**Computed band gaps for a set of crystals of space group P4/nmm**

Listed in the table are the band gaps of 8 crystals of space group P4/nmm, computed with HSE03 using the VASP 6.6.1 code. Keep in mind that a different method, PBE, was used to relax the crystal structures before these calculations were done. Unlike the other columns, the mean atomic mass needs no calculation of this kind, since it is fixed by the formula.

```
crystal  band gap (eV)  mean atomic mass (u)
BaZnBiF            0.0                107.67
BaZnPF             1.1                 63.17
ScInN2             1.4                 46.95
WO3                1.4                 57.96
YInN2              1.5                 57.94
NaMgAs             1.5                 40.74
KLiTe              3.0                 57.88
NbPO5              4.6                 29.12
```

At one end of the range is NbPO5, whose band gap is largest in the table at 4.6 eV, and at the other end is BaZnBiF, whose band gap is smallest, at 0.0 eV. If you sort the table by mean atomic mass, you will find that a higher mean atomic mass generally means a smaller band gap. Look at YInN2 and ScInN2 to see that the rule is not strict: YInN2 has a higher mean atomic mass (57.94 u against 46.95 u), but a larger band gap (1.5 eV against 1.4 eV).